The following table gives calculated values for 13 films with (100) faces: the ionisation energy, mean nearest-neighbour distance, surface energy and minimum direct gap, obtained with PBEsol in VASP 6.6.1.

| crystal | crystal structure | film | ionisation energy (eV) | mean nearest-neighbour distance (Å) | surface energy (J/m²) | minimum direct gap (eV) |
|---|---|---|---|---|---|---|
| NbNO(100) | I4_1md | 7.8 Å | 6.410 | 1.91 | 0.8 | 1.54 |
| SnO2(100) | Pbcn | 9.5 Å | 7.971 | 2.02 | 1.7 | 1.27 |
| MgCdF4(100) | Cmmm | 3.5 Å | 6.974 | 2.08 | 0.8 | 2.96 |
| Al2InAs3(100) | I-4m2 | 6.2 Å | 5.133 | 2.49 | 0.8 | 0.64 |
| HgTe(100) | zinc blende | 4.6 Å | 5.006 | 2.75 | 0.1 | 1.30 |
| CdHgS2(100) | Pca2_1 | 7.2 Å | 5.784 | 2.45 | 0.3 | 1.22 |
| CaLi2GeO4(100) | I-42m | 7.7 Å | 7.061 | 1.87 | 1.1 | 3.43 |
| Al3In2As5(100) | Imm2 | 8.3 Å | 5.238 | 2.48 | 0.7 | 1.09 |
| Al3In2P5(100) | Imm2 | 8.0 Å | 5.598 | 2.38 | 0.8 | 1.36 |
| In3SbAsP(100) | Imm2 | 10.9 Å | 4.659 | 2.62 | 0.5 | 0.48 |
| AlIn2Sb3(100) | I-4m2 | 4.5 Å | 4.876 | 2.71 | 0.4 | 1.05 |
| SiGeO4(100) | P-42_1m | 8.6 Å | 8.419 | 1.77 | 1.2 | 2.97 |
| HfTiO4(100) | Pmn2_1 | 3.9 Å | 7.632 | 1.83 | 0.5 | 4.30 |

The largest minimum direct gap belongs to HfTiO4(100), at 4.30 eV. The smallest minimum direct gap belongs to In3SbAsP(100), at 0.48 eV. As a tendency, a larger minimum direct gap goes with a smaller mean nearest-neighbour distance. A few crystals may depart from it. Compare HgTe(100) with Al2InAs3(100): the minimum direct gap is larger for HgTe(100) (1.30 eV) than for Al2InAs3(100) (0.64 eV), while the mean nearest-neighbour distance of HgTe(100) (2.75 Å) is larger than that of Al2InAs3(100) (2.49 Å). This is an exception to the tendency. The tendency is broken once more by Al3In2P5(100) and SnO2(100). For Al3In2P5(100) we find a minimum direct gap of 1.36 eV, and for SnO2(100) one of 1.27 eV, so Al3In2P5(100) has the larger minimum direct gap. Its mean nearest-neighbour distance, however, is 2.38 Å and therefore larger than the 2.02 Å found for SnO2(100).